Mean nearest-neighbour distance, electron affinity, surface energy and band gap computed for films that contain arsenic

Table 1 gives calculated values of mean nearest-neighbour distance, electron affinity, surface energy and band gap for 13 films that contain arsenic. The calculations used PBEsol and were run in the unnamed code.

```
crystal	crystal structure	film	mean nearest-neighbour distance (Å)	electron affinity (eV)	surface energy (J/m²)	band gap (eV)
BeSnAs2(110)	I-42d	7.9 Å	2.3180	4.551	0.8	0.41
MgBe2As2(11-20)	P-3m1	11.3 Å	2.3326	3.814	0.8	0.76
Al2Ga3As5(11-20)	R3m	8.0 Å	2.4343	4.186	0.7	0.95
Al4GaSbAs4(11-20)	R3m	8.2 Å	2.4572	4.277	0.7	0.84
GaInAsP(010)	Cm	6.1 Å	2.4293	4.781	0.7	0.36
Al2GaInSbAs3(010)	Cm	6.2 Å	2.4930	4.865	0.7	0.19
AlIn4As3P2(100)	I-4m2	8.4 Å	2.5152	3.992	0.6	1.09
InAs(110)	zinc blende	6.5 Å	2.6292	4.552	0.6	0.36
Al2In3As5(11-20)	R3m	8.4 Å	2.5268	4.034	0.6	1.08
ZnSnSbAs(11-20)	R3m	10.6 Å	2.5469	4.493	0.5	0.36
AlInSbAs(11-20)	P3m1	10.8 Å	2.5405	4.088	0.5	0.91
In2BAs3(100)	Imm2	3.9 Å	2.2062	3.854	0.4	1.15
AlGaAg2As2I2(100)	C2	6.1 Å	2.5233	3.674	0.3	1.15
```

Across the table, the electron affinity is largest for Al2GaInSbAs3(010) and smallest for AlGaAg2As2I2(100). The two values are 4.865 eV and 3.674 eV. The data show a tendency for the band gap and the electron affinity to move in opposite directions. A crystal with a larger band gap mostly has a smaller electron affinity. The trend does not hold for Al2Ga3As5(11-20) relative to MgBe2As2(11-20). The band gap is larger for Al2Ga3As5(11-20) (0.95 eV) than for MgBe2As2(11-20) (0.76 eV). The electron affinity of Al2Ga3As5(11-20) (4.186 eV) is nonetheless larger than that of MgBe2As2(11-20) (3.814 eV).